### Computed volume per atom and formation energy for crystals that contain niobium

The following table gives calculated volume per atom and formation energy for 14 crystals that contain niobium. The calculations used PBEsol and were carried out in VASP. Do not count the mean atomic mass among the computed results. It is fixed by the formula.

| crystal | mean atomic mass (u) | volume per atom (Å³) | formation energy (eV/atom) |
|---|---|---|---|
| NbCu3Se3S (R3m) | 69 | 21.39 | -0.53 |
| Ta2NbP3 (P-62c) | 91 | 17.55 | -0.42 |
| Nb5VPt2 (P-4m2) | 113 | 16.34 | -0.41 |
| HfNbRe2 (C2/m) | 161 | 16.30 | -0.14 |
| Lu2ScNbO7 (Cm) | 55 | 15.10 | -3.34 |
| HfTi2NbSi8 (Amm2) | 49 | 14.58 | -0.62 |
| TiNbSi4 (C2/m) | 42 | 14.30 | -0.59 |
| SrNbNO2 (P4mm) | 45 | 13.56 | -2.40 |
| NbW2Mo2Si10 (Fmmm) | 62 | 13.54 | -0.53 |
| TiNbN2 (P321) | 42 | 10.75 | -1.48 |
| ZrNb4N5 (R-3m) | 53 | 10.73 | -1.37 |
| ZrNbO4 (P4/mmm) | 41 | 10.46 | -2.98 |
| Ti5NbN6 (P-3m1) | 35 | 9.50 | -1.83 |
| NbAlO4 (P2_1/c) | 31 | 9.39 | -2.72 |

Sorting by mean atomic mass and by volume per atom gives broadly similar orders, since crystals with a higher mean atomic mass tend to have a larger volume per atom. When ZrNb4N5 and TiNbSi4 are compared, the tendency is reversed: ZrNb4N5 has the higher mean atomic mass, 53 u against 42 u, yet its volume per atom is smaller, 10.73 Å³ against 14.30 Å³. The mean volume per atom is 11.13 Å³ among the 4 crystals that contain nitrogen and 14.89 Å³ among those that do not. The volume per atom spans a range from 9.39 Å³ for NbAlO4 up to 21.39 Å³ for NbCu3Se3S.